# Crystals with the cubic perovskite structure that contain oxygen: band gaps

Listed here are band gaps for 10 crystals with the cubic perovskite structure that contain oxygen. They were obtained from calculations with GPAW at the GLLB-SC level. Structures were taken from a prior relaxation with PBE. Unlike the other columns, the mean atomic mass is obtained from the formula and not computed.

\begin{tabular}{lrr}
\hline
crystal & band gap (eV) & mean atomic mass (u) \\
\hline
CaTiO3 & 3.9 & 27 \\
SrTiO3 & 3.8 & 37 \\
SrZrO3 & 6.4 & 45 \\
BaTiO3 & 3.6 & 47 \\
KTaO3 & 4.3 & 54 \\
BaZrO3 & 6.1 & 55 \\
HfGeO3 & 3.6 & 60 \\
PbTiO3 & 3.1 & 61 \\
SrHfO3 & 6.8 & 63 \\
SnPbO3 & 3.2 & 75 \\
\hline
\end{tabular}

The largest band gap in the table belongs to SrHfO3 (6.8 eV), the smallest to PbTiO3 (3.1 eV). Within this set, the band gap does not follow the mean atomic mass in any evident way. A mean band gap of 5.7 eV is found for the 3 crystals that contain strontium, and one of 4.0 eV for the rest. Replacing one element by the next one down its group increases the band gap at every step: SrTiO3 3.8 eV, SrZrO3 6.4 eV, SrHfO3 6.8 eV.